# Volume per atom and density of crystals that contain niobium from calculation

Using UPET with PET-OMat-S, we calculated the volume per atom and density of 15 crystals that contain niobium, and the results are collected in the table. Unlike the other columns, the mean atomic mass comes directly from the formula, not from calculation.

| crystal | structure | volume per atom (Å³) | density (g/cm³) | mean atomic mass (u) |
|---|---|---|---|---|
| Li3NbTe2S2 | Cmm2 | 26.7 | 3.364 | 54.13 |
| Li2NbVSe6 | P4/m | 22.1 | 4.740 | 63.16 |
| ZrHf2NbSi4 | Pmm2 | 17.4 | 7.782 | 81.68 |
| TaNbMo2 | Heusler | 16.9 | 11.443 | 116.44 |
| NbPS | Immm | 16.5 | 5.243 | 51.98 |
| TaNb5P6 | Amm2 | 16.2 | 7.121 | 69.28 |
| Nb2ZnCdO7 | C2 | 15.2 | 4.734 | 43.24 |
| TaNbO5 | C2/m | 14.3 | 5.875 | 50.55 |
| TiTaNb2C2 | P3m1 | 13.9 | 8.707 | 73.11 |
| Ta3NbN4O4 | Cm | 13.8 | 7.572 | 62.98 |
| Nb3VC2 | P3m1 | 13.5 | 7.262 | 58.95 |
| HfTiNbMoO8 | P2 | 13.5 | 5.581 | 45.27 |
| TiNbO4 | Cm | 13.1 | 4.330 | 34.13 |
| Ta2NbCN2 | Cm | 11.8 | 11.577 | 82.47 |
| Ti2Nb3VN6 | P3m1 | 10.2 | 6.927 | 42.45 |

- Values of density range from 3.364 g/cm³ for Li3NbTe2S2 up to 11.577 g/cm³ for Ta2NbCN2.
- Sorting by density shows a tendency: the higher the density, the higher the mean atomic mass, with some departures.
- Ti2Nb3VN6 and Li3NbTe2S2 run against this tendency: Ti2Nb3VN6 has the higher density of the two (6.927 g/cm³ against 3.364 g/cm³), yet its mean atomic mass is lower (42.45 u against 54.13 u).
- Li3NbTe2S2 is the less dense of the two even though its atoms are heavier. They take up more room: 26.7 Å³ per atom against 10.2 Å³ for Ti2Nb3VN6. Density is mean atomic mass over volume per atom, so the larger volume outweighs the extra mass.
- Also against the trend: TaNbO5 has a higher density than Li2NbVSe6 (5.875 g/cm³ vs. 4.740 g/cm³) but a lower mean atomic mass (50.55 u vs. 63.16 u).
- More room per atom decides the case of Li2NbVSe6 and TaNbO5: 22.1 Å³ against 14.3 Å³. With density equal to mean atomic mass over volume per atom, this makes Li2NbVSe6 the less dense crystal despite its heavier atoms.
- The 6 crystals that contain tantalum have a mean density of 8.716 g/cm³, the others one of 5.551 g/cm³.